Crystals of space group R-3m that contain nitrogen: band gaps

Given: the band gaps of 6 crystals of space group R-3m that contain nitrogen, as calculated with RPBE in GPAW. The geometries come from an earlier relaxation with another method, PBEsol. The mean atomic mass is not a calculated result. It follows from the formula.

```
crystal  mean atomic mass (u)  band gap (eV)
GaAlN2                   31.2          2.405
Ca2IN                    55.3          2.336
ScAlN2                   25.0          0.789
Zr2NO                    53.1          0.000
Hf5SiN8                  73.8          1.110
SiGe5N8                  35.9          2.317
```

The band gap ranges from 0.000 eV for Zr2NO to 2.405 eV for GaAlN2. No clear link between band gap and mean atomic mass appears in these data.